### Crystals that contain arsenic: calculated shear modulus, elastic constant C13 and minimum optical phonon frequency

Using GPAW 26.7.0, we computed the shear modulus, elastic constant C13 and minimum optical phonon frequency of 17 crystals that contain arsenic at the LDA level. The results are listed in the table.

```
crystal     structure  shear modulus (GPa)  C13 (GPa)  min. optical phonon at Γ (cm⁻¹)
WAs            I4_1md                89.82     171.11                              104
SbAsO4         I4_1/a                17.28     106.07                              −37
Be2CuAs2        P-3m1                38.31      73.84                              115
Al2InAs2P       I-4m2                37.59      58.20                               64
GaAlAs2         P-4m2                42.61      56.47                               83
In4AsP3         I-42m                32.97      54.72                               61
Ga4SbAs2P       P-42m                42.43      53.76                               67
GaInAs2         P-4m2                33.82      51.53                               59
Al2SbAs         P-4m2                34.95      48.96                               76
GaIn2SbAs2      I-4m2                27.92      46.54                               40
Al2AsP            R3m                44.09      44.31                               86
Al3SbAs2         P3m1                36.59      36.47                               52
Al2BiAs          P3m1                27.52      28.07                               28
NaSnAs         P6_3mc                19.12      19.50                               35
BaNaAs          P-6m2                14.12       9.55                              −27
CaLiAs          P-6m2                31.49       9.54                              107
Be2AsI           P3m1                23.62       7.12                               52
```

Among the crystals considered, Be2CuAs2 has the highest minimum optical phonon frequency (115 cm⁻¹), whereas SbAsO4 has the lowest minimum optical phonon frequency (−37 cm⁻¹). The shear modulus and the minimum optical phonon frequency are positively correlated: where the shear modulus is higher, the minimum optical phonon frequency is usually higher too. Comparing Al2InAs2P and CaLiAs shows a deviation from this behaviour, since Al2InAs2P combines a higher shear modulus (37.59 GPa against 31.49 GPa) with a minimum optical phonon frequency that is lower (64 cm⁻¹ against 107 cm⁻¹). The same kind of exception also holds for Al2AsP and Be2CuAs2, where the shear modulus of Al2AsP (44.09 GPa) is higher than that of Be2CuAs2 (38.31 GPa), although the minimum optical phonon frequency of Al2AsP (86 cm⁻¹) is lower than the 115 cm⁻¹ of Be2CuAs2. In the table of phonon frequencies, negative entries denote imaginary frequencies, which indicate that the structure is not stable in this form.